We calculated the band gap and surface energy of 8 films with (11-20) faces that contain arsenic with PBEsol as implemented in GPAW 26.7.0, and the table that follows reports the values obtained.

| crystal | crystal structure | film | band gap (eV) | surface energy (J/m²) |
|---|---|---|---|---|
| GaAs(11-20) | wurtzite | 4.0 Å | 1.743 | 0.531 |
| GaAlAs2(11-20) | P3m1 | 10.0 Å | 1.270 | 0.669 |
| In3Sb2As(11-20) | P3m1 | 9.0 Å | 0.735 | 0.441 |
| AlIn2Sb2As(11-20) | P3m1 | 11.1 Å | 0.666 | 0.501 |
| AsP(11-20) | R3m | 10.9 Å | 0.000 | 0.717 |
| Hf2AsP(11-20) | P6_3/mmc | 7.4 Å | 0.000 | 1.892 |
| Ca2Y2As2C(11-20) | P-6m2 | 8.3 Å | 0.000 | 0.846 |
| AlAs(11-20) | NiAs type | 5.6 Å | 0.000 | 0.939 |

Crystals with a higher surface energy tend to have a smaller band gap, although the trend is not strict. One pair that departs from this trend is GaAs(11-20) and In3Sb2As(11-20). Although the surface energy of GaAs(11-20) is higher (0.531 J/m² compared with 0.441 J/m²), its band gap of 1.743 eV is larger than the 0.735 eV found for In3Sb2As(11-20). A second departure from this tendency appears for GaAlAs2(11-20) and AlIn2Sb2As(11-20): although GaAlAs2(11-20) has the higher surface energy (0.669 J/m² against 0.501 J/m²), its band gap of 1.270 eV is larger than the 0.666 eV found for AlIn2Sb2As(11-20).